Calculated density, volume per atom and formation energy for crystals that contain tin

For 11 crystals that contain tin I calculated the density, volume per atom and formation energy with revPBE, using SIESTA 5.4.2, and collected the results in the table below. Unlike the other columns, the mean atomic mass is simply worked out from the formula.

| crystal | mean atomic mass (u) | density (g/cm³) | volume per atom (Å³) | formation energy (eV/atom) |
|---|---|---|---|---|
| HfSnO4 (P-4m2) | 60.2 | 8.30 | 12.038 | -2.3075 |
| La2BeSnO6 (R-3) | 50.2 | 6.75 | 12.345 | -2.5691 |
| Sr2TiSnO6 (Fm-3m) | 43.8 | 5.44 | 13.358 | -2.6567 |
| Sr2HfSnO6 (Fm-3m) | 56.8 | 6.55 | 14.411 | -2.6874 |
| Ni3Ag2PdSn2 (Pm) | 92.0 | 9.49 | 16.085 | -0.0182 |
| SnSiO4 (I-4) | 35.1 | 3.23 | 18.065 | -1.8093 |
| WSnO5 (I4mm) | 54.6 | 4.61 | 19.674 | -1.5046 |
| PdSn4 (Ccce) | 116.3 | 7.46 | 25.873 | -0.1712 |
| Si3SnS8 (C2) | 38.3 | 2.42 | 26.255 | -0.5157 |
| AgPdSn8 (C222) | 116.4 | 7.22 | 26.760 | -0.0539 |
| Ge2Sn2Te3Se (Cm) | 105.6 | 5.59 | 31.349 | -0.2287 |

On the whole, formation energy and volume per atom rise together here. Where the formation energy is higher, the volume per atom is usually larger as well. For Ni3Ag2PdSn2 and Si3SnS8, the formation energy is -0.0182 eV/atom and -0.5157 eV/atom, and the volume per atom is 16.085 Å³ and 26.255 Å³. Here the crystal with the higher formation energy has the smaller volume per atom, against the tendency. The 6 crystals that contain oxygen have a mean volume per atom of 14.982 Å³, and the rest have a mean of 25.264 Å³.